Below, the table shows the volume per atom, formation energy and band gap of 15 crystals that contain magnesium, as we calculate them with PBEsol in GPAW. Unlike the other columns, the mean atomic mass is not a calculated result but follows from the formula.

```
crystal      structure  mean atomic mass (u)  volume per atom (Å³)  formation energy (eV/atom)  band gap (eV)
Li2MgZnH6        Fm-3m                  11.0                 9.629                     -0.0690            0.5
MgPdO2            R-3m                  40.7                10.403                     -1.2002            0.0
Mg2ZnO3          P-6m2                  27.0                11.164                     -2.2724            1.8
MgInHC          P4/mmm                  38.0                12.500                      0.5158            0.0
BaMgZrHfO6        Pmmm                  52.7                13.959                     -2.9908            2.0
MgZrO3            Amm2                  32.7                14.045                     -2.8332            2.1
Mg3ZnSe2S2        Fmm2                  45.0                23.369                     -1.1592            2.4
Mg6TeSeS4           P3                  40.1                24.637                     -1.2759            2.6
MgCd3SeS3         P3m1                  67.1                24.936                     -0.8026            1.0
MgAg2GeSe4         I-4                  78.6                25.242                     -0.4193            0.4
Mg6TeSe5          P31m                  55.7                27.217                     -1.1474            2.4
SrCaMg4Sb4        C2/m                  71.2                28.643                     -0.7415            0.8
Mg3Zn3Te5Se       P3m1                  82.2                29.460                     -0.6121            1.0
MgPbTeSe          P3m1                 109.5                34.148                     -0.5908            0.9
Cs2Mg2I3Br3      P-6m2                  93.5                36.726                     -1.6453            3.5
```

The band gap and the formation energy mostly move in opposite directions: a larger band gap usually comes with a lower formation energy. Compared with MgPdO2, Mg3Zn3Te5Se goes against the trend. It has a larger band gap, 1.0 eV instead of 0.0 eV, and still its formation energy of -0.6121 eV/atom is higher than the -1.2002 eV/atom of MgPdO2. The same happens with Mg6TeSeS4 and BaMgZrHfO6. Mg6TeSeS4 has the larger band gap, at 2.6 eV compared with 2.0 eV for BaMgZrHfO6, but its formation energy is higher, at -1.2759 eV/atom against -2.9908 eV/atom.